The table lists the density and mean nearest-neighbour distance of 14 crystals of four elements, calculated with GFN1-xTB in tblite. The mean atomic mass is not a calculated result but follows from the formula.

```
crystal,density (g/cm³),mean atomic mass (u),mean nearest-neighbour distance (Å)
Zr3HfSe2S6 (C2),4.5,67,2.5175
WMoSe2S2 (Cm),7.6,84,2.4693
In4As2PN (R3m),5.5,82,2.4490
Al3GaSbAs3 (Cm),4.5,62,2.4366
Al2Ga2As3P (R3m),4.1,56,2.4348
Al3GaIn2P6 (P31m),3.4,47,2.4275
AlGa3As2P2 (I2_12_12_1),4.1,56,2.4257
Al6GaSbAs6 (Cm),4.2,57,2.4227
AlGa3As2P2 (Fmm2),4.1,56,2.4152
Al12SbAsP10 (Amm2),2.7,35,2.3927
Al2InBP4 (P3m1),3.1,38,2.2820
SiGe8SnC2 (Cm),5.2,63,2.2243
Si12SnPbC2 (R3m),3.5,43,2.2071
AlB5As2N4 (P3m1),3.6,24,1.7505
```

- The mean atomic mass and the mean nearest-neighbour distance mostly rise together across the table.
- The tendency fails for SiGe8SnC2 and Al3GaIn2P6. Although SiGe8SnC2 has the higher mean atomic mass, 63 u against 47 u, its mean nearest-neighbour distance of 2.2243 Å is smaller than the 2.4275 Å of Al3GaIn2P6.
- The largest mean nearest-neighbour distance in the table belongs to Zr3HfSe2S6, at 2.5175 Å, and the smallest to AlB5As2N4, at 1.7505 Å.